For 7 crystals of two elements, the table gives the density of states near the Fermi level and Fermi velocity obtained from LDA+SOC calculations in FLEUR. The crystal structures had been relaxed with PBE+D3(BJ) before these calculations. Unlike the other columns, the mean atomic mass comes from the formula rather than from the calculations.

| crystal | structure | mean atomic mass (u) | DOS within 0.2 eV of the Fermi level (states/eV per atom) | mean Fermi velocity (×10⁵ m/s) |
|---|---|---|---|---|
| PtTe2 | CdI2 type | 150 | 0.4 | 5.688 |
| TaSe2 | CdI2 type | 113 | 0.5 | 5.473 |
| NbS2 | CdI2 type | 52 | 0.5 | 4.870 |
| NbS2 | R-3m | 52 | 0.6 | 4.612 |
| PtSe2 | CdI2 type | 118 | 0.3 | 4.544 |
| TiS2 | CdI2 type | 37 | 0.2 | 3.540 |
| VS2 | CdI2 type | 38 | 0.7 | 3.443 |

No clear link between the mean atomic mass and the density of states near the Fermi level appears among these crystals.